Overview of the mean nearest-neighbour distance and surface energy of films that contain zinc

The following table contains calculated mean nearest-neighbour distance and surface energy for 17 films that contain zinc. The calculations were done with PET-OMat-S in UPET.

| crystal | crystal structure | film | mean nearest-neighbour distance (Å) | surface energy (J/m²) |
|---|---|---|---|---|
| Mn2ZnAl(110) | P4/mmm | 7.7 Å | 2.598 | 1.7 |
| TiZn3(111) | Cu3Au type | 4.5 Å | 2.608 | 1.2 |
| MgZnO2(11-20) | P3m1 | 9.8 Å | 1.951 | 1.1 |
| Zn2Ni3Sn2(001) | C2/m | 14.1 Å | 2.485 | 1.1 |
| ZnP2O6(001) | C2/c | 9.5 Å | 1.577 | 0.9 |
| Mg2Zn(10-10) | P-62m | 4.6 Å | 2.811 | 0.7 |
| La2ZnAu(110) | P4/mmm | 10.7 Å | 3.120 | 0.6 |
| ZnCdO2(11-20) | R3m | 6.7 Å | 1.988 | 0.6 |
| MgZn(100) | Pmmn | 6.2 Å | 2.726 | 0.6 |
| SrZnPF(100) | P4/nmm | 4.0 Å | 2.387 | 0.6 |
| BaZn2(001) | Imma | 8.2 Å | 2.832 | 0.5 |
| ZnCd(11-20) | WC type | 7.3 Å | 2.721 | 0.5 |
| MgZn2CdS4(010) | Cm | 5.9 Å | 2.349 | 0.4 |
| Zn2SeS(10-10) | P6_3mc | 10.1 Å | 2.335 | 0.4 |
| ZnS(10-10) | wurtzite | 9.8 Å | 2.298 | 0.4 |
| Zn5Se2S3(11-20) | R3m | 5.8 Å | 2.327 | 0.4 |
| Zn5TeSeS3(100) | Imm2 | 5.9 Å | 2.372 | 0.3 |

The smallest mean nearest-neighbour distance in this set is that of ZnP2O6(001) (1.577 Å), and the largest is that of La2ZnAu(110) (3.120 Å). In this table I see no clear relation between the mean nearest-neighbour distance and the surface energy.